Calculations with VASP 6.6.1 at the PBEsol level supply the change in volume per atom, density of states near the Fermi level, substitution energy and distance to the site's neighbours of the 10 platinum-doped crystals assembled in the table.

<table>
<tr><th>crystal</th><th>crystal structure</th><th>defect</th><th>change in volume (%)</th><th>DOS within 0.4 eV of the Fermi level (states/eV per atom)</th><th>substitution energy (eV)</th><th>mean distance to neighbours (Å)</th></tr>
<tr><td>Ag3Au</td><td>Cu3Au type</td><td>Pt-doped, cell of 32 atoms</td><td>−0.542</td><td>0.256</td><td>0.2</td><td>2.847</td></tr>
<tr><td>Al6CoCu2Ag</td><td>P3m1</td><td>Pt-doped, cell of 30 atoms</td><td>0.974</td><td>0.217</td><td>−2.2</td><td>2.669</td></tr>
<tr><td>InPd5As</td><td>P4/mmm</td><td>Pt-doped, cell of 28 atoms</td><td>0.108</td><td>0.216</td><td>0.2</td><td>2.828</td></tr>
<tr><td>LaIn5Ir</td><td>P4/mmm</td><td>Pt-doped, cell of 28 atoms</td><td>0.407</td><td>0.382</td><td>−0.6</td><td>2.790</td></tr>
<tr><td>Ti2Ni</td><td>antifluorite</td><td>Pt-doped, cell of 24 atoms</td><td>1.925</td><td>1.549</td><td>−1.3</td><td>2.600</td></tr>
<tr><td>SrPd2Ge2</td><td>I4/mmm</td><td>Pt-doped, cell of 25 atoms</td><td>−0.079</td><td>0.540</td><td>−0.1</td><td>2.503</td></tr>
<tr><td>CoNi3Si8</td><td>Pmmm</td><td>Pt-doped, cell of 24 atoms</td><td>2.988</td><td>0.189</td><td>0.1</td><td>2.456</td></tr>
<tr><td>NiSi</td><td>P2_13</td><td>Pt-doped, cell of 32 atoms</td><td>1.941</td><td>0.369</td><td>0.4</td><td>2.498</td></tr>
<tr><td>ScCo2Si2</td><td>I4/mmm</td><td>Pt-doped, cell of 25 atoms</td><td>1.886</td><td>0.556</td><td>−0.3</td><td>2.350</td></tr>
<tr><td>MgRh6As4</td><td>P-6m2</td><td>Pt-doped, cell of 33 atoms</td><td>0.522</td><td>0.461</td><td>0.4</td><td>2.538</td></tr>
</table>

Pt-doped ScCo2Si2 has the smallest distance to the site's neighbours in the table, 2.350 Å, whereas that of Pt-doped Ag3Au, 2.847 Å, is the largest. On the whole, the distance to the site's neighbours and the change in volume per atom move in opposite directions: where the distance to the site's neighbours is larger, the change in volume per atom is usually smaller. One pair that goes against it is Pt-doped Al6CoCu2Ag and Pt-doped SrPd2Ge2. Although Pt-doped Al6CoCu2Ag has the larger distance to the site's neighbours, 2.669 Å compared with 2.503 Å, its change in volume per atom of 0.974 % is larger than the −0.079 % of Pt-doped SrPd2Ge2. Those 3 crystals in the table that contain silicon show a mean distance to the site's neighbours of 2.435 Å, the rest one of 2.682 Å.